## Crystals of space group I4/mmm and their calculated volume per atom, maximum atomic spin moment and formation energy

Calculated values of the volume per atom, maximum atomic spin moment and formation energy are reported for 12 crystals of space group I4/mmm. All calculations were performed with the unnamed code at the r2SCAN+rVV10 level.

| crystal | volume per atom (Å³) | max. spin moment of an atom (μB) | formation energy (eV/atom) |
|---|---|---|---|
| LiNi8 | 10.434 | 0.738 | 0.05 |
| In2NiF4 | 16.039 | 1.716 | −1.94 |
| CrIn2F4 | 16.902 | 2.827 | −2.12 |
| MnCo5Ni2 | 10.969 | 3.439 | −0.06 |
| Fe2PdPt5 | 14.482 | 3.559 | −0.27 |
| Na2Li4MnCl8 | 19.579 | 4.441 | −2.02 |
| CoPd8 | 14.433 | 2.369 | −0.03 |
| Fe2NiPt5 | 14.024 | 3.525 | −0.28 |
| In2FeF4 | 16.327 | 3.472 | −1.93 |
| MnIn2F4 | 16.889 | 4.201 | −2.20 |
| MnCo5Pd2 | 12.312 | 3.755 | −0.04 |
| MnCo5Pt2 | 12.457 | 3.707 | −0.18 |

With 0.05 eV/atom, the formation energy of LiNi8 is the highest in the set. The lowest formation energy, −2.20 eV/atom, is calculated for MnIn2F4. A broad inverse correlation between formation energy and volume per atom is observed, with a higher formation energy mostly going together with a smaller volume per atom. An exception is provided by Na2Li4MnCl8 and MnIn2F4: Na2Li4MnCl8 has the higher formation energy (−2.02 eV/atom against −2.20 eV/atom), yet its volume per atom is larger (19.579 Å³ against 16.889 Å³). A further exception was found for CoPd8 and MnCo5Ni2. The higher formation energy was obtained for CoPd8 (−0.03 eV/atom against −0.06 eV/atom), yet its volume per atom (14.433 Å³) is larger than that of MnCo5Ni2 (10.969 Å³). The mean formation energy is −2.05 eV/atom for the 4 members that contain indium and −0.35 eV/atom for the remainder of the set.